**Longitudinal speed of sound and transverse speed of sound in crystals that contain copper**

The values in the following table are the longitudinal speed of sound and transverse speed of sound of 15 crystals that contain copper. I obtained them from EAM calculations carried out in LAMMPS. Unlike the other columns, the mean atomic mass comes from the formula and not from any calculation.

| crystal | structure | longitudinal speed of sound (km/s) | transverse speed of sound (km/s) | mean atomic mass (u) |
|---|---|---|---|---|
| Al9CuAg2 | P4/mmm | 5.650 | 2.7 | 44 |
| Ti4CoNiCu2 | P4mm | 5.115 | 2.4 | 55 |
| Co3NiCu2 | Cm | 5.201 | 2.7 | 60 |
| NiCu4 | R-3m | 4.960 | 2.5 | 63 |
| CoCu7 | P-6m2 | 4.817 | 2.4 | 63 |
| AlCu3Ag | R3m | 4.336 | 1.9 | 65 |
| AlCu2Ag | R3m | 4.598 | 2.1 | 65 |
| Co2CuAg | P2/m | 4.643 | 2.2 | 72 |
| CoCu2Ag | P2 | 4.265 | 1.8 | 73 |
| Fe4NiCu2Pt | Amm2 | 4.254 | 2.0 | 76 |
| Cu7Au | Fm-3m | 3.695 | 1.6 | 80 |
| CuAg | P2_1/m | 4.213 | 1.9 | 86 |
| NiCu7Ag2Pt2 | Pmmm | 3.575 | 1.7 | 92 |
| Cu3AgPt | Cm | 3.602 | 1.7 | 99 |
| Ni2CuAu5 | P2/m | 3.531 | 1.5 | 146 |

No crystal here exceeds the longitudinal speed of sound of Al9CuAg2, which is 5.650 km/s, and none falls below that of Ni2CuAu5, which is 3.531 km/s. I see a general tendency for the mean atomic mass to be lower in crystals whose longitudinal speed of sound is higher. Co2CuAg has a higher longitudinal speed of sound than AlCu3Ag (4.643 km/s against 4.336 km/s), yet its mean atomic mass is higher: 72 u against 65 u.